For 11 crystals of space group R3m, the table gives the bulk modulus and density as calculated with PET-OMat-S in UPET 0.3.1.

```
crystal,bulk modulus (GPa),density (g/cm³)
Na2Ta3MnO8,113.8,7.0
Si3Ge3PbC,73.2,5.2
Al3Ga2AsP4,76.2,3.3
ScAlGa2N4,212.2,5.6
Ga5Bi2Sb3,38.2,6.0
Al3In2As5,58.0,4.4
AlFeAs2O6,90.3,4.4
CoNiSi2Ge2,137.3,6.2
AlCdAsSe,53.9,4.6
Mg5Se2S3,49.4,2.5
BaSrHf2Pd4Bi4,56.6,9.4
```

With 9.4 g/cm³, BaSrHf2Pd4Bi4 has the highest density of all, while the density of Mg5Se2S3, 2.5 g/cm³, is the lowest in the table. The density does not follow the bulk modulus in any recognisable way within this table. The 4 crystals that contain arsenic have a mean density of 4.2 g/cm³, the others one of 6.0 g/cm³.